For 12 crystals of the Cu3Au type, the Young's modulus and volume per atom were calculated with r2SCAN in GPAW and are given in the table.

```
crystal	Young's modulus (GPa)	volume per atom (Å³)
Li3Sc	19.69	21.700
CaPb3	44.88	29.622
Mg3P	45.95	18.763
CaIn3	60.55	25.543
Mg3Sn	73.02	22.069
LiAu3	75.24	16.588
MnAg3	84.43	17.170
TiZn3	125.39	14.636
AuPt3	147.85	15.971
NbZn3	199.87	14.867
MnPt3	238.13	15.060
NbRu3	348.21	14.553
```

The values of volume per atom span from 29.622 Å³ for CaPb3 down to 14.553 Å³ for NbRu3. As a tendency, the Young's modulus and the volume per atom move in opposite directions. An exception appears when CaIn3 is compared with Li3Sc. With a Young's modulus of 60.55 GPa against 19.69 GPa, CaIn3 has the higher Young's modulus, while its volume per atom (25.543 Å³) is larger than that of Li3Sc (21.700 Å³). A similar exception appears for Mg3Sn relative to Mg3P. Its Young's modulus is higher (73.02 GPa against 45.95 GPa), while its volume per atom is larger (22.069 Å³ against 18.763 Å³).